## Minimum direct gaps of crystals that contain oxygen

For this exercise I calculated the minimum direct gaps of 11 crystals that contain oxygen with PBEsol, running SIESTA, and collected the results in the table below. All calculations start from structures relaxed with another method, LDA. Unlike the other columns, the mean atomic mass needs no calculation beyond the formula.

| crystal | structure | minimum direct gap (eV) | mean atomic mass (u) |
|---|---|---|---|
| Au4S3O3 | C2 | 0.578 | 93 |
| CaMgPt3O8 | R3m | 1.407 | 60 |
| CaTi2PbO6 | P4/mmm | 2.107 | 44 |
| Lu2GaInO6 | P-6m2 | 2.353 | 63 |
| Lu2ScGaO6 | P-6m2 | 2.858 | 56 |
| Lu2AlGaO6 | P-6m2 | 3.201 | 54 |
| LiNbO3 | R3c | 3.425 | 30 |
| HfSiSnO6 | P2 | 3.601 | 47 |
| ScInO3 | R-3 | 3.608 | 42 |
| LuTaSi2O8 | I-4m2 | 3.717 | 45 |
| Si2GeO6 | C222 | 4.756 | 25 |

As a rule, where the mean atomic mass is higher, the minimum direct gap is smaller. Compare Lu2AlGaO6 with CaTi2PbO6: with mean atomic mass values of 54 u and 44 u, the mean atomic mass of Lu2AlGaO6 is higher. Its minimum direct gap, however, is larger, at 3.201 eV against 2.107 eV. If I take only the 3 crystals that contain silicon, the mean minimum direct gap is 4.025 eV. Without them it is 2.442 eV. Calculations of this kind do not tell us whether all of these crystals can be made, and some of them exist only on paper.